For 9 crystals that contain oxygen, the minimum direct gaps below were computed with PBE using VASP 6.6.1. All structures had been relaxed with r2SCAN first. The column of mean atomic mass is taken from the formula alone.

```
crystal    structure  minimum direct gap (eV)  mean atomic mass (u)
KClO3            R3m                     5.12                    25
La2O3          P-3m1                     3.98                    65
La2O3           Ia-3                     3.71                    65
WPbO4         I4_1/a                     3.31                    76
La2HfPbO6        R-3                     2.64                    76
Nb2O5           P2/m                     2.52                    38
SnPbO3          Cmcm                     2.16                    75
TaNbO5          Cmmm                     1.32                    51
NaCoO2          R-3m                     1.04                    28
```

At the extremes of minimum direct gap stand KClO3 with 5.12 eV and NaCoO2 with 1.04 eV. Sorting by mean atomic mass gives no clear order in minimum direct gap.